## Calculated volume per atom and formation energy of crystals that contain cadmium

We calculated the volume per atom and formation energy of 9 crystals that contain cadmium with PBE as implemented in VASP, and the values are collected in the table.

| crystal | volume per atom (Å³) | formation energy (eV/atom) |
|---|---|---|
| MgCdWMoO8 (P2) | 12.16 | -2.08 |
| Cs2CdPbBr3Cl3 (Cmmm) | 36.65 | -1.43 |
| CrAl3Cd2S8 (R-3m) | 19.82 | -0.89 |
| Zn2CdHgSe4 (P3m1) | 26.86 | -0.53 |
| Cd3PbTe4 (R3m) | 39.09 | -0.39 |
| CdHgSn3Se5 (Cm) | 26.56 | -0.36 |
| Zn2CdHg2Te5 (Imm2) | 33.60 | -0.33 |
| Cd2AgAuBi2 (R3m) | 26.47 | -0.03 |
| TbCdFe4 (P6_3/mmc) | 15.43 | 0.04 |

The data gave no indication that the volume per atom and the formation energy were related. The highest formation energy in the set belonged to TbCdFe4, at 0.04 eV/atom, while MgCdWMoO8 had the lowest formation energy, at -2.08 eV/atom.